The values of maximum atomic spin moments shown here for 8 crystals that contain nickel come from PBE calculations carried out in FLEUR. For the structures, we used geometries relaxed with PBEsol. The mean atomic mass was worked out from the formula of each crystal, not from the calculations. Whether all of these crystals can be made is not something these calculations show. Some of them have only ever been modelled.

| crystal | structure | mean atomic mass (u) | max. spin moment of an atom (μB) |
|---|---|---|---|
| ZnNiAuRh | F-43m | 105.99 | 0.492 |
| Co3NiB2 | Fmm2 | 42.85 | 0.799 |
| Co3NiSn2 | Amm2 | 78.82 | 0.960 |
| NiO | R-3m | 37.35 | 1.364 |
| Co5Ni2Pt3 | P4/mmm | 99.73 | 1.844 |
| FeCoNiPd | Pmmm | 69.97 | 2.893 |
| MnCoNiPt | P4mm | 91.91 | 3.365 |
| Mn2NiPd | I4/mmm | 68.75 | 3.634 |

Knowing the mean atomic mass of a crystal in this table tells one little about its maximum atomic spin moment. Mn2NiPd has the largest maximum atomic spin moment in the table, at 3.634 μB, while ZnNiAuRh has the smallest maximum atomic spin moment, at 0.492 μB.